Each row of the table is one of 8 point defects in crystals that contain phosphorus. The columns give defect formation energy, outward shift of the neighbours and maximum shift of a host atom, calculated with PBEsol and the program VASP 6.6.1.

```
crystal,crystal structure,defect,defect formation energy (eV),mean outward shift of neighbours (Å),max. shift of a host atom (Å)
Mg4PbAs2P2,P4/mmm,"Pb-on-As antisite (8-fold site), cell of 36 atoms",2.0,0.1,0.6
Al2InAsP2,P3m1,"Al vacancy (next to 1 As and 3 P), cell of 23 atoms",4.5,-0.1,0.3
GaBP2,R3m,"Ga-on-B antisite, cell of 28 atoms",-0.8,0.3,0.3
In6SbAsP4,Pm,"In vacancy (site 1 of 6), cell of 23 atoms",3.8,-0.2,0.2
AlGa2In2P5,Cm,"Ga-on-P antisite (next to 2 Al, 1 Ga and 1 In), cell of 30 atoms",2.9,0.1,0.1
In6SbAs2P3,P-4m2,"Sb-on-As antisite, cell of 24 atoms",0.5,0.1,0.1
TaWMoP3,P3m1,"Ta vacancy, cell of 23 atoms",2.9,-0.1,0.1
Ta2AsP,Imm2,"P-on-As antisite, cell of 36 atoms",-0.8,0.0,0.0
```

There is a general trend between the outward shift of the neighbours and the defect formation energy. It is not strict, but a larger outward shift of the neighbours mostly means a lower defect formation energy. An exception to the trend: the Pb-on-As antisite in Mg4PbAs2P2 has a larger outward shift of the neighbours than the P-on-As antisite in Ta2AsP (0.1 Å against 0.0 Å), but a higher defect formation energy (2.0 eV against −0.8 eV). We now average the defect formation energy over two groups. For the 4 crystals that contain indium, the mean is 2.9 eV. For all others it is 0.8 eV. All defects here carry no charge. The energies refer to exchange of atoms with the pure elements.